Calculated densities of states near the Fermi level of crystals that contain titanium

This table lists the densities of states near the Fermi level of 14 crystals that contain titanium, which I calculated with LDA in FLEUR. The structures used here had already been relaxed with PBE. The mean atomic mass follows from the chemical formula alone, so it is not a computed result.

| crystal | structure | DOS within 0.2 eV of the Fermi level (states/eV per atom) | mean atomic mass (u) |
|---|---|---|---|
| TiMo | Cmmm | 1.222 | 71.9 |
| ZrTiCoSi2 | I-4m2 | 1.213 | 50.8 |
| Ti2NiMo3 | Cm | 1.153 | 73.7 |
| TiIrO3 | R3c | 0.960 | 57.6 |
| TiPbN2 | P-6m2 | 0.889 | 70.8 |
| TiAl2Ag | R3m | 0.686 | 52.4 |
| TiAlWC | R3m | 0.592 | 67.7 |
| ZrTiN | Cmmm | 0.555 | 51.0 |
| TiMnCo2 | Heusler | 0.553 | 55.2 |
| TiH2 | I4/mmm | 0.431 | 16.6 |
| HfTiSi2Ge2 | C2 | 0.355 | 71.3 |
| TiSi | Pnma | 0.320 | 38.0 |
| TiTaC2 | P4/mmm | 0.304 | 63.2 |
| TiReSi | P-62m | 0.251 | 87.4 |

In this table I see no clear relation between the mean atomic mass and the density of states near the Fermi level.